Calculated shear modulus and Debye temperature for crystals with the antifluorite structure

For each of 9 crystals with the antifluorite structure, the shear modulus and Debye temperature were calculated with LDA, using Quantum ESPRESSO, and are entered in the table.

| crystal | shear modulus (GPa) | elastic Debye temperature (K) |
|---|---|---|
| Cs2Te | 3.92 | 87.2 |
| Rb2Te | 5.82 | 119.0 |
| Na2Te | 12.27 | 208.8 |
| Na2Se | 16.60 | 276.3 |
| Mg2Ge | 47.45 | 456.6 |
| Na2O | 36.18 | 521.8 |
| Mg2Si | 49.00 | 582.4 |
| Li2S | 36.33 | 612.0 |
| Li2O | 79.38 | 1006.5 |

The highest Debye temperature in the table is that of Li2O (1006.5 K), the lowest that of Cs2Te (87.2 K). In crystals whose shear modulus is higher, the Debye temperature is mostly higher. Against the trend, Mg2Ge has a Debye temperature of 456.6 K, lower than the 521.8 K of Na2O, even though its shear modulus of 47.45 GPa is higher than the 36.18 GPa of Na2O. For the 3 entries that contain tellurium, the mean Debye temperature comes to 138.3 K, against 575.9 K for the others.